Point defects in crystals that contain indium: maximum shift of a host atom and defect formation energy

The table below lists the maximum shift of a host atom and defect formation energy of 14 point defects in crystals that contain indium, all calculated with MACE-MPA-0 in MACE.

| crystal | crystal structure | defect | max. shift of a host atom (Å) | defect formation energy (eV) |
|---|---|---|---|---|
| InAg3 | Cu3Au type | Ag-on-In antisite, cell of 32 atoms | 0.024 | -0.085 |
| ZnIn2GeO6 | R-3 | In-on-Zn antisite, cell of 40 atoms | 0.080 | -0.062 |
| In2Ag9Au | P4/mmm | In-on-Ag antisite (site 2 of 4), cell of 24 atoms | 0.103 | 0.222 |
| AlInBiAs | Pm | As interstitial, cell of 33 atoms | 1.382 | 0.844 |
| Ga4In2As3N3 | P3m1 | As-on-In antisite (3-fold site), cell of 36 atoms | 0.255 | 1.700 |
| Ga3InSb2As2 | P3m1 | Ga vacancy (site 2 of 3), +1.6% biaxial strain in the (0001) plane, cell of 31 atoms | 0.285 | 1.773 |
| GaIn5As2P4 | Cm | P vacancy (site 2 of 4), cell of 23 atoms | 0.543 | 1.802 |
| AlGa3In2As6 | Cm | Al-on-As antisite (site 6 of 6), cell of 24 atoms | 0.078 | 1.991 |
| GaIn2As2P | Cm | Ga vacancy (next to 4 As), cell of 23 atoms | 0.344 | 2.271 |
| Sc3In2N5 | C2/m | N interstitial, cell of 31 atoms | 0.656 | 2.915 |
| AlGa2InO6 | Cm | O vacancy (next to 2 Ga), cell of 29 atoms | 0.263 | 4.360 |
| CsInO2 | P6_3/mmc | O vacancy, cell of 31 atoms | 0.094 | 4.384 |
| ScGaIn2O6 | R3 | In-on-Sc antisite, cell of 40 atoms | 0.066 | 4.763 |
| ScInCu2O4 | P2/m | In-on-Sc antisite, cell of 32 atoms | 0.070 | 4.790 |

Of all the entries, the In-on-Sc antisite in ScInCu2O4 shows the highest defect formation energy (4.790 eV) and the Ag-on-In antisite in InAg3 the lowest (-0.085 eV). Comparing the defect formation energy with the maximum shift of a host atom row by row, no consistent pattern shows up.

For all of these, the defects are neutral and the energies are referenced to atoms exchanged with the pure elements.